**Ionisation energy, band gap and electron affinity for films that contain silicon**

The ionisation energy, band gap and electron affinity given here for 6 films that contain silicon come from rev-vdW-DF2 calculations in VASP. Geometries come from a prior relaxation with PBEsol.

| crystal | crystal structure | film | ionisation energy (eV) | band gap (eV) | electron affinity (eV) |
|---|---|---|---|---|---|
| Si2GeN4(010) | P2_1/m | 5.9 Å | 6.4 | 1.6 | 4.77 |
| Si2GeC(11-20) | P3m1 | 3.5 Å | 4.8 | 0.3 | 4.58 |
| SnGeSiC(11-20) | P3m1 | 7.4 Å | 4.7 | 0.3 | 4.47 |
| Si3Ge(11-20) | R3m | 7.8 Å, H-capped | 4.8 | 1.2 | 3.64 |
| LiSiNO(100) | Pca2_1 | 10.4 Å | 6.2 | 3.5 | 2.67 |
| SiC(10-10) | P6_3mc | 8.0 Å, H-capped | 5.2 | 2.8 | 2.46 |

As a rule, the ionisation energy is higher where the band gap is larger. LiSiNO(100) and Si2GeN4(010) run against the tendency. LiSiNO(100) has the larger band gap, 3.5 eV against 1.6 eV, yet the lower ionisation energy, 6.2 eV against 6.4 eV. The 3 crystals that contain carbon have a mean ionisation energy of 4.9 eV, the others one of 5.8 eV.